**Table of band gaps, crystals that contain copper**

The table lists 8 crystals that contain copper with their band gaps, calculated with MGGAC in VASP. Prior to these calculations, all structures had been relaxed with r2SCAN. The column of mean atomic mass was obtained from the formula alone.

```
crystal    structure  band gap (eV)  mean atomic mass (u)
CuAg3         I4/mmm            0.0                 96.79
AlCuS2          R-3m            2.1                 38.66
ZnCu2GeS4       Ama2            0.0                 49.17
Ga3Cu2         P-3m1            0.0                 67.25
AlCuS2        Pmn2_1            0.7                 38.66
ZnCu2SiS4     Pmn2_1            2.2                 43.60
AlCuO2          R-3m            2.3                 30.63
Cu2HgGeS4       Ama2            0.0                 66.07
```

The band gap and the mean atomic mass tend to move in opposite directions. ZnCu2SiS4 and AlCuS2 (Pmn2_1) run against this. ZnCu2SiS4 has the larger band gap (2.2 eV against 0.7 eV), but its mean atomic mass, 43.60 u, is higher than the 38.66 u of AlCuS2 (Pmn2_1). The 3 crystals that contain aluminium have a mean band gap of 1.7 eV, the others one of 0.4 eV.